The table lists the maximum gap near the Fermi level, maximum shift of a host atom and outward shift of the neighbours of 8 point defects in crystals that contain silicon. All values come from calculations with PBE in the unnamed code.

```json
[
  {"crystal": "Si3GeO8", "crystal structure": "Cmmm", "defect": "Si-on-Ge antisite, cell of 48 atoms", "max. gap near the Fermi level (eV)": 3.6, "max. shift of a host atom (Å)": 0.1, "mean outward shift of neighbours (Å)": -0.074},
  {"crystal": "SiGeO4", "crystal structure": "Cmmm", "defect": "Ge-on-Si antisite, cell of 48 atoms", "max. gap near the Fermi level (eV)": 2.7, "max. shift of a host atom (Å)": 0.1, "mean outward shift of neighbours (Å)": 0.077},
  {"crystal": "ZnSiO3", "crystal structure": "R-3", "defect": "Si-on-Zn antisite, cell of 40 atoms", "max. gap near the Fermi level (eV)": 2.5, "max. shift of a host atom (Å)": 0.2, "mean outward shift of neighbours (Å)": -0.075},
  {"crystal": "TiSi2O6", "crystal structure": "C2", "defect": "Si vacancy, cell of 35 atoms", "max. gap near the Fermi level (eV)": 2.5, "max. shift of a host atom (Å)": 0.5, "mean outward shift of neighbours (Å)": 0.028},
  {"crystal": "Si2GeN4", "crystal structure": "I-42d", "defect": "Si vacancy, cell of 27 atoms", "max. gap near the Fermi level (eV)": 2.3, "max. shift of a host atom (Å)": 0.2, "mean outward shift of neighbours (Å)": 0.109},
  {"crystal": "Zn4SiGeO8", "crystal structure": "I-4", "defect": "O vacancy (next to 1 Si), cell of 41 atoms", "max. gap near the Fermi level (eV)": 2.1, "max. shift of a host atom (Å)": 0.3, "mean outward shift of neighbours (Å)": -0.088},
  {"crystal": "ScInSiGeO7", "crystal structure": "P1", "defect": "O vacancy (site 6 of 7), cell of 32 atoms", "max. gap near the Fermi level (eV)": 2.1, "max. shift of a host atom (Å)": 0.6, "mean outward shift of neighbours (Å)": -0.081},
  {"crystal": "SiGe5AsP5", "crystal structure": "–", "defect": "P vacancy (site 2 of 5), sheet, cell of 35 atoms", "max. gap near the Fermi level (eV)": 0.6, "max. shift of a host atom (Å)": 0.4, "mean outward shift of neighbours (Å)": -0.102}
]
```

Of all entries, the Si-on-Ge antisite in Si3GeO8 has the largest maximum gap near the Fermi level (3.6 eV) and the P vacancy in SiGe5AsP5 the smallest maximum gap near the Fermi level (0.6 eV). A larger maximum shift of a host atom generally goes along with a smaller maximum gap near the Fermi level in this table, although the trend is not strict. The Si vacancy in TiSi2O6 runs against this trend. Its maximum shift of a host atom is larger than that of the O vacancy in Zn4SiGeO8 (0.5 Å against 0.3 Å), yet its maximum gap near the Fermi level is larger (2.5 eV against 2.1 eV).